Calculated values of Drude plasma energy, basal-plane product of resistivity and mean free path and maximum zone-centre phonon frequency without LO shift are given below for 8 crystals of two elements. All calculations were performed with PBEsol in VASP.

```
crystal           Drude plasma energy (eV)  basal-plane product of resistivity and mean free path (×10⁻¹⁶ Ω m²)  max. phonon at Γ, no LO shift (cm⁻¹)
Li2Ag (P6/mmm)                       6.528                                                                 10.7                                 408.3
V2Pd (P4/nmm)                        4.553                                                                  7.1                                 329.9
TiMo3 (R-3m)                         7.220                                                                  7.8                                 281.4
IrRu5 (R32)                          7.948                                                                  5.9                                 263.8
CoCu2 (I4/mmm)                       6.461                                                                  6.7                                 253.8
In3Ni2 (P-3m1)                       5.183                                                                 12.5                                 212.1
VFe (CsCl type)                      5.599                                                                  5.3                                 210.8
MgAu (CsCl type)                     8.828                                                                  8.6                                 205.5
```

Across the table, the Drude plasma energy shows no clear dependence on the maximum zone-centre phonon frequency without LO shift. At the top of the range in maximum zone-centre phonon frequency without LO shift stands Li2Ag with 408.3 cm⁻¹. At the bottom stands MgAu with 205.5 cm⁻¹.